Calculated Poisson's ratio, elastic constant C13 and transverse speed of sound for a set of crystals that contain bismuth

The table below collects the Poisson's ratio, elastic constant C13 and transverse speed of sound of 14 crystals that contain bismuth, all of which were calculated at the MACE-MPA-0 level with MACE 0.3.16.

```
crystal       structure  Poisson's ratio  C13 (GPa)  transverse speed of sound (km/s)
Th2BiIO2           P4mm            0.224         41                             1.884
K2Ca2BiAs          P4mm            0.276         16                             1.908
NaBiO3              R3c            0.284         59                             2.542
AlFeBi2O6            R3            0.299         38                             2.456
Na2NbBiO6           R-3            0.317         77                             2.957
Hf12CoAgBi4       P-62m            0.318         87                             1.872
La3BiCl4O4         I4mm            0.321         46                             2.034
CeCu2BiSe2O2       P4mm            0.325         44                             1.819
MgZrBi2            R-3m            0.327         45                             1.573
Be2GeSnBi4          I-4            0.366         36                             1.308
ScAu2BiO4         P-3m1            0.375         84                             1.717
SrCa2BiP         P4/mmm            0.380          8                             1.361
CuAuSnBi           P3m1            0.382         53                             1.283
LaRuBi2O6            R3            0.411         69                             1.446
```

The data suggest that the transverse speed of sound is generally lower in crystals whose Poisson's ratio is higher. One pair that goes against it is Na2NbBiO6 and Th2BiIO2. Although Na2NbBiO6 has the higher Poisson's ratio, 0.317 compared with 0.224, its transverse speed of sound of 2.957 km/s is higher than the 1.884 km/s of Th2BiIO2. With almost matching Poisson's ratios of 0.317 and 0.321, Na2NbBiO6 and La3BiCl4O4 nonetheless differ distinctly in transverse speed of sound (2.957 km/s versus 2.034 km/s).